## Mean nearest-neighbour distance and Debye temperature for crystals of space group Amm2

Listed are 11 crystals of space group Amm2 with their mean nearest-neighbour distance and Debye temperature, all computed at the r2SCAN level in VASP 6.6.1.

| crystal | mean nearest-neighbour distance (Å) | elastic Debye temperature (K) |
|---|---|---|
| Cd4Te3Se | 2.75 | 165.42 |
| In4As3P | 2.60 | 260.93 |
| Ga4As3P | 2.41 | 370.75 |
| GaB3Sb4 | 2.33 | 392.47 |
| AlGa3SbP3 | 2.40 | 394.84 |
| Al4As3P | 2.42 | 436.96 |
| HfPN3 | 1.72 | 481.61 |
| Si7Sn | 2.38 | 526.78 |
| B4BiP3 | 2.00 | 664.28 |
| Si7C | 2.14 | 701.41 |
| B4AsP3 | 1.97 | 956.69 |

The Debye temperature ranges from 165.42 K for Cd4Te3Se to 956.69 K for B4AsP3. As a rule, the Debye temperature is lower where the mean nearest-neighbour distance is larger. Si7C and HfPN3 run against the tendency. Si7C has the larger mean nearest-neighbour distance, 2.14 Å against 1.72 Å, yet the higher Debye temperature, 701.41 K against 481.61 K. Down the group, the Debye temperature decreases step by step: Al4As3P 436.96 K, Ga4As3P 370.75 K, In4As3P 260.93 K. Mean Debye temperature: 671.15 K for the 3 crystals that contain boron, 417.34 K for the rest.